## Mean nearest-neighbour distance, net spin moment per atom, work function and surface energy across a set of films that contain arsenic

The table below lists the mean nearest-neighbour distance, net spin moment per atom, work function and surface energy of 8 films that contain arsenic. All values were calculated with PBE in the unnamed code.

```
crystal,crystal structure,film,mean nearest-neighbour distance (Å),net moment per atom (μB),work function (eV),surface energy (J/m²)
CsVAs2Te7(100),C2,15.9 Å,2.7291,0.12,4.563,0.154
MnCuAs(010),Pnma,3.7 Å,2.4720,1.38,4.116,0.822
GdCuAs2(100),P4/nmm,7.9 Å,2.5652,1.74,3.918,0.998
TiMnSbAs(11-20),P3m1,5.6 Å,2.5391,0.84,4.354,1.157
CoAs(010),Pnma,5.2 Å,2.2685,0.18,4.799,1.282
CrAs(010),Pnma,5.4 Å,2.4483,1.41,4.551,1.347
Mn2AlAs(100),P2_1,9.4 Å,2.4267,1.09,4.230,1.349
AlFe6AsN2(100),I-42m,5.2 Å,1.9252,1.00,4.304,1.594
```

Looking at the net spin moment per atom, the two ends of the range are GdCuAs2(100) with 1.74 μB and CsVAs2Te7(100) with 0.12 μB. As a rough trend, the work function is smaller for crystals whose net spin moment per atom is larger. An exception is CrAs(010): its net spin moment per atom is larger than that of Mn2AlAs(100) (1.41 μB against 1.09 μB), yet its work function is larger (4.551 eV against 4.230 eV).